The change in volume per atom and distance to the site's neighbours of point defects in crystals that contain titanium

The following table holds the change in volume per atom and distance to the site's neighbours of 10 point defects in crystals that contain titanium. Each value was obtained from a PET-MAD-S 1.6+D3(BJ) calculation in UPET.

| crystal | crystal structure | defect | change in volume (%) | mean distance to neighbours (Å) |
|---|---|---|---|---|
| ZrHfTi2O8 | Cm | 16.7% Pd | 0.506 | 2.0055 |
| ZrTiSe2S2 | P3m1 | 25% As, −3% biaxial strain in the (0001) plane | −0.569 | 2.7710 |
| Ti2Si3C5 | R3m | 25% In | 2.481 | 2.1678 |
| TiSi2GeO8 | Pm | Ga-doped, cell of 48 atoms | 0.805 | 1.9332 |
| Ba2TiSnO6 | Fm-3m | Ga-doped, cell of 40 atoms | −1.064 | 2.0496 |
| Zr2HfTiO8 | Cmmm | 12.5% La | 2.610 | 2.3203 |
| TiS2 | CdI2 type | Se-doped, cell of 27 atoms | 0.799 | 2.5401 |
| HfTiSi2C4 | P3m1 | Ga-doped, cell of 32 atoms | 0.992 | 2.0555 |
| TiZnAs2S8 | C2 | 12.5% P | 0.629 | 2.2248 |
| TiSn3SeS7 | P3m1 | Bi-doped, cell of 36 atoms | 0.652 | 2.6952 |

The change in volume per atom is largest for Zr2HfTiO8 with 12.5% La (2.610 %). It is smallest for Ga-doped Ba2TiSnO6 (−1.064 %). The change in volume per atom does not follow the distance to the site's neighbours in any evident way. With a distance to the site's neighbours of 2.0496 Å, Ga-doped Ba2TiSnO6 is close to Ga-doped HfTiSi2C4 at 2.0555 Å. Its change in volume per atom of −1.064 %, however, lies well apart from the 0.992 % of Ga-doped HfTiSi2C4.